For 7 point defects in crystals that contain nitrogen, the gap between filled and empty levels and maximum atomic spin moment were calculated with r2SCAN+D3(BJ), using VASP, and are listed in the table. The structures used here come from an earlier relaxation with r2SCAN.

| crystal | crystal structure | defect | gap between filled and empty levels (eV) | max. spin moment of an atom (μB) |
|---|---|---|---|---|
| Sn3N4 | Fd-3m | In-doped, cell of 28 atoms | 0.000 | 0.11 |
| Li4HN | I4_1/a | O-doped, cell of 24 atoms | 0.000 | 0.02 |
| BN | zinc blende | Hg-doped, cell of 54 atoms | 0.000 | 0.16 |
| Al3P2N | P3m1 | Ge-doped, cell of 24 atoms | 0.313 | 0.25 |
| Si3N4 | I-43d | Si vacancy, cell of 27 atoms | 0.504 | 0.52 |
| Al5GaN6 | P31m | N vacancy (site 2 of 3), cell of 35 atoms | 0.647 | 0.20 |
| Ge2SiN4 | I-42d | Si vacancy, cell of 27 atoms | 0.776 | 0.56 |

As a rule, the maximum atomic spin moment is larger where the gap between filled and empty levels is larger, though the trend is not strict. For the N vacancy in Al5GaN6 and Ge-doped Al3P2N, the relation is reversed. The gap between filled and empty levels of the N vacancy in Al5GaN6 is larger (0.647 eV against 0.313 eV), but its maximum atomic spin moment is smaller (0.20 μB against 0.25 μB).